Computed lattice parameter a and band gap in a set of crystals of space group I4/mcm

Listed here are 7 crystals of space group I4/mcm together with their lattice parameter a and band gap. The values were computed with revPBE in SIESTA 5.4.2. The mean atomic mass requires no calculation of the kind described here. It is fixed by the formula.

| crystal | a (Å) | mean atomic mass (u) | band gap (eV) |
|---|---|---|---|
| PdPbF4 | 6.10 | 64.9 | 0.8 |
| SrTiO3 | 5.60 | 36.7 | 1.8 |
| Na2Zn | 7.69 | 37.1 | 0.0 |
| SrPdF4 | 6.02 | 45.0 | 1.0 |
| BaPdF4 | 6.36 | 53.3 | 1.1 |
| Na2Hg | 7.59 | 82.2 | 0.0 |
| Na2Au | 7.47 | 81.0 | 0.0 |

The largest lattice parameter a in the table is that of Na2Zn, at 7.69 Å, and the smallest is that of SrTiO3, at 5.60 Å. In general, the band gap is smaller where the lattice parameter a is larger. One departure from this concerns BaPdF4 and PdPbF4. Although the lattice parameter a of BaPdF4 is larger, at 6.36 Å against 6.10 Å, its band gap is larger, at 1.1 eV against 0.8 eV. Of the crystals listed, 3 contain sodium. Their mean lattice parameter a is 7.58 Å, while that of the others is 6.02 Å.